Density of states near the Fermi level, formation energy and mean nearest-neighbour distance, calculated with PBE in the unnamed plane-wave code, for 10 crystals of four elements. Values are below. Not computed: mean atomic mass. It is fixed by the formula.

```
crystal             DOS within 0.2 eV of the Fermi level (states/eV per atom)  formation energy (eV/atom)  mean atomic mass (u)  mean nearest-neighbour distance (Å)
Co2NiPtSi4 (Pm)                                                         0.271                       -0.58                 60.50                                 2.30
PdPtSiGe (P2_1/m)                                                       0.286                       -0.56                100.55                                 2.47
ZrNbPb2O6 (Fm-3m)                                                       0.405                       -2.19                 69.45                                 2.21
ZrNb2Cr2N5 (Imm2)                                                       0.419                       -0.88                 45.11                                 2.13
VMnB2O6 (R-3)                                                           0.426                       -2.15                 22.35                                 1.52
HfTi2Ta2Si5 (R3m)                                                       0.562                       -0.31                 77.65                                 2.57
Al2Tl2CoAu (R-3m)                                                       0.567                       -0.03                119.77                                 2.60
Mn3Ni3GeP2 (P-6)                                                        0.587                       -0.47                 52.83                                 2.30
NiPdRu2Si2 (P-6m2)                                                      0.711                       -0.31                 70.57                                 2.43
BaLaNi2O6 (P4/mmm)                                                      0.724                       -1.82                 48.96                                 2.09
```

The mean nearest-neighbour distance of Al2Tl2CoAu is the largest here, 2.60 Å. That of VMnB2O6 is the smallest, 1.52 Å. Where the mean atomic mass is higher, the mean nearest-neighbour distance is mostly larger as well. One case that does not fit: ZrNbPb2O6 against Mn3Ni3GeP2. The mean atomic mass of ZrNbPb2O6 is higher (69.45 u against 52.83 u). Its mean nearest-neighbour distance is smaller (2.21 Å against 2.30 Å).